Calculated ionisation energy and minimum direct gap of films that contain zirconium

This table records the ionisation energy and minimum direct gap calculated for 16 films that contain zirconium. GPAW was used with HSE06@PBE throughout. All crystals were taken in structures that had already been relaxed with PBE.

```
crystal	crystal structure	film	ionisation energy (eV)	minimum direct gap (eV)
ZrGeSeO3(001)	–	11 Å, Se at the surface	5.2	1.7
ZrGeTe4(110)	Cmc2_1	3.8 Å	5.4	2.1
Zr3S2O4(100)	–	7 Å, S at the surface	7.2	2.6
Zr2WO6(010)	–	8 Å, W at the surface	6.1	2.7
ZrGeSO3(001)	–	11 Å, S at the surface	6.7	2.8
Zr5Se2O8(001)	–	14 Å, Se at the surface	6.8	3.0
Zr2SnO6(010)	–	8 Å, Sn at the surface	7.2	3.3
ZrHfSeO3(010)	–	10 Å, Se at the surface	7.0	3.4
ZrSO(001)	P2_13	5.7 Å	6.2	3.7
Zr2SiSnO8(100)	I-4m2	10.2 Å	8.1	4.5
Li2ZrO3(010)	C2/c	9.1 Å	6.7	5.1
Sr2ZrHfO6(001)	P2_1/c	8.8 Å	7.0	5.1
ZrHfO4(010)	Pc	15.2 Å	8.2	5.2
MgZrO3(11-20)	R3c	8.0 Å	7.8	5.3
ZrO2(100)	P4_2/nmc	7.2 Å	7.2	5.4
ZrGeO4(001)	–	11 Å, O at the surface	8.8	5.6
```

In most cases, a higher ionisation energy went with a larger minimum direct gap. Zr3S2O4(100) and ZrSO(001) went against this. With an ionisation energy of 7.2 eV, Zr3S2O4(100) exceeded ZrSO(001), at 6.2 eV, yet the minimum direct gap of Zr3S2O4(100) was 2.6 eV and thus smaller than the 3.7 eV of ZrSO(001).

Another exception concerned Zr2SnO6(010) and Li2ZrO3(010). Although Zr2SnO6(010) had the higher ionisation energy, at 7.2 eV against 6.7 eV, its minimum direct gap was smaller, at 3.3 eV against 5.1 eV for Li2ZrO3(010). Similar ionisation energies did not mean similar minimum direct gaps. Zr5Se2O8(001) and Li2ZrO3(010) had ionisation energies of 6.8 eV and 6.7 eV but minimum direct gaps of 3.0 eV and 5.1 eV. Of the crystals in the table, ZrGeO4(001) had the highest ionisation energy, at 8.8 eV, and ZrGeSeO3(001) the lowest, at 5.2 eV.